### Computed formation energy, Fermi velocity and density of states near the Fermi level for crystals that contain indium

This section records the formation energy, Fermi velocity and density of states near the Fermi level calculated for 9 crystals that contain indium. All values came from PBEsol calculations carried out in VASP.

| crystal | structure | formation energy (eV/atom) | mean Fermi velocity (×10⁵ m/s) | DOS within 0.2 eV of the Fermi level (states/eV per atom) |
|---|---|---|---|---|
| TiInRh2 | Heusler | -0.66 | 2.47 | 0.93 |
| LuZnInNi | F-43m | -0.37 | 5.14 | 0.47 |
| ScInP2 | P4/mmm | -0.68 | 5.48 | 0.34 |
| In2Ni | antifluorite | -0.16 | 9.78 | 0.44 |
| ZnInCdPd | P4mm | -0.23 | 9.87 | 0.27 |
| InSi | I-4m2 | 0.36 | 10.39 | 0.48 |
| LiIn2Pd | Heusler | -0.49 | 10.46 | 0.26 |
| In2Ag | I4/mmm | 0.01 | 12.21 | 0.37 |
| InAg3 | I4/mmm | -0.07 | 12.69 | 0.29 |

Crystals with a higher Fermi velocity tended to have a higher formation energy as well. Compared with In2Ni, LiIn2Pd had a higher Fermi velocity, 10.46 ×10⁵ m/s against 9.78 ×10⁵ m/s, and yet a lower formation energy, -0.49 eV/atom against -0.16 eV/atom, contrary to the tendency. InAg3 and InSi formed another exception. Even though InAg3 showed a higher Fermi velocity than InSi (12.69 ×10⁵ m/s and 10.39 ×10⁵ m/s), the formation energy calculated for InAg3, -0.07 eV/atom, was lower than the 0.36 eV/atom calculated for InSi.